This table gives calculated values of the electron affinity and band gap for 6 sheets that contain tungsten. The calculations were carried out with r2SCAN+rVV10 in VASP. Before these calculations, the structures had been relaxed with PBE+D3(BJ).

| crystal | form | electron affinity (eV) | band gap (eV) |
|---|---|---|---|
| WMoS4 | single layer | 4.100 | 1.925 |
| WMoO4 | single layer | 5.644 | 1.252 |
| WS2 | parallel, S over S | 3.923 | 1.775 |
| WSe2 | turned 180°, Se over a hollow | 3.710 | 1.494 |
| W2TeSe3 | 2 layers | 3.502 | 1.135 |
| WMoSe4 | 3 layers | 4.044 | 1.092 |

The largest band gap in the table belongs to WMoS4 (1.925 eV), while WMoSe4 has the smallest (1.092 eV). The electron affinity does not follow the band gap in any evident way here. The mean band gap is 1.240 eV among the 3 crystals that contain selenium and 1.651 eV among those that do not.